## Crystals of space group P1 and their shear modulus, mean nearest-neighbour distance and longitudinal speed of sound

For 8 crystals of space group P1 we compute the shear modulus, mean nearest-neighbour distance and longitudinal speed of sound with PET-MAD-S 1.6+D3(BJ), using UPET 0.3.1, and collect the results in the table below.

```
crystal        shear modulus (GPa)  mean nearest-neighbour distance (Å)  longitudinal speed of sound (km/s)
GeSnTe3S                      12.6                                 2.45                               2.650
Al2Cu2TeSeS2                  30.2                                 2.34                               4.992
ScAl3B2N6                    133.4                                 1.70                              10.839
Ga2In2Sb2AsP                  30.1                                 2.50                               4.185
Zr2Zn4SiGeN8                  70.7                                 1.88                               6.808
Al3GaB2N6                    161.9                                 1.69                              10.717
Al4Cu4TeSe3S4                 30.6                                 2.33                               5.130
GeSnTeS3                      12.8                                 2.32                               3.075
```

As a rule, though not without exception, the crystals with the higher longitudinal speed of sound also show the higher shear modulus. Compare ScAl3B2N6 with Al3GaB2N6. The longitudinal speed of sound of ScAl3B2N6 is higher (10.839 km/s against 10.717 km/s), while its shear modulus is lower (133.4 GPa against 161.9 GPa). The shear modulus spans a range from 12.6 GPa for GeSnTe3S to 161.9 GPa for Al3GaB2N6.